The table lists the effective hole mass, effective electron mass and mean nearest-neighbour distance of 10 crystals that contain aluminium, calculated with r2SCAN+D3(BJ)-ATM in the unnamed code.

| crystal | structure | hole mass (mₑ) | electron mass (mₑ) | mean nearest-neighbour distance (Å) |
|---|---|---|---|---|
| GaAlSb2 | P3m1 | 0.143 | 0.066 | 2.651 |
| ZnAlPS | R3m | 0.389 | 0.368 | 2.313 |
| Sc2AlIn2N5 | R3m | 0.574 | 0.638 | 2.210 |
| SrAlGaSe4 | P4/nbm | 0.728 | 0.327 | 2.522 |
| AlGaAg2S4 | I-4 | 0.756 | 0.217 | 2.330 |
| BaZrAl2O6 | R32 | 1.068 | 1.590 | 1.991 |
| BaHfAl2O6 | R32 | 1.076 | 0.608 | 1.989 |
| Y2AlGa2InN6 | P1 | 1.440 | 0.368 | 1.986 |
| LaAl2BiO6 | R32 | 1.811 | 0.327 | 2.008 |
| AlInO3 | R3c | 2.770 | 0.317 | 1.926 |

Crystals with a larger effective hole mass mostly have a smaller mean nearest-neighbour distance. Compare SrAlGaSe4 and ZnAlPS: the effective hole mass of SrAlGaSe4 is larger (0.728 mₑ against 0.389 mₑ), while its mean nearest-neighbour distance of 2.522 Å is larger than the 2.313 Å of ZnAlPS. AlGaAg2S4 and Sc2AlIn2N5 form a further exception. AlGaAg2S4's effective hole mass is larger, at 0.756 mₑ against 0.574 mₑ, and still its mean nearest-neighbour distance is larger: 2.330 Å against 2.210 Å for Sc2AlIn2N5.